Calculated density and lattice parameter a of crystals with the rock-salt structure

We consider 9 crystals with the rock-salt structure. Their density and lattice parameter a were calculated at the vdW-DF2 level with VASP and are listed in the table.

```
crystal  density (g/cm³)  a (Å)
HfC                11.98   4.73
CdO                 7.33   4.88
PbSe                7.23   6.41
LaBi                7.20   6.85
PbS                 6.75   6.17
NiO                 6.16   4.32
BaO                 5.49   5.70
BaS                 3.98   6.56
ScS                 3.36   5.34
```

Of all entries, HfC shows the highest density and ScS the lowest, at 11.98 g/cm³ and 3.36 g/cm³ respectively. The data give no clear sign that the density depends on the lattice parameter a. Taking only the 3 crystals that contain sulfur, the mean density comes to 4.70 g/cm³. Over all other entries it is 7.57 g/cm³.